## Films that contain caesium: computed surface energy, work function and mean nearest-neighbour distance

Using Quantum ESPRESSO with PBEsol, the surface energy, work function and mean nearest-neighbour distance were calculated for 6 films that contain caesium, and the table below gives the values.

| crystal | crystal structure | film | surface energy (J/m²) | work function (eV) | mean nearest-neighbour distance (Å) |
|---|---|---|---|---|---|
| CsK(101) | P4/mmm | 11.7 Å | 0.09 | 2.243 | 4.764 |
| CsK3(110) | P4/mmm | 15.1 Å | 0.10 | 2.291 | 4.586 |
| CsZrBr3(10-10) | P6_3/mmc | 20.7 Å | 0.10 | 2.667 | 2.929 |
| Cs2WCl6(110) | Fm-3m | 3.6 Å | 0.13 | 3.994 | 2.593 |
| Cs2NbCuSe4(100) | Fddd | 7.2 Å | 0.86 | 3.750 | 2.650 |
| CsC8(10-10) | P6/mmm | 8.6 Å | 2.70 | 2.900 | 1.612 |

On the whole, a larger work function goes with a smaller mean nearest-neighbour distance in this table. Against this trend, Cs2WCl6(110) has a larger work function than CsC8(10-10) (3.994 eV and 2.900 eV), but a mean nearest-neighbour distance that is larger, 2.593 Å as opposed to 1.612 Å. Among these crystals, the largest work function belongs to Cs2WCl6(110) (3.994 eV) and the smallest work function to CsK(101) (2.243 eV).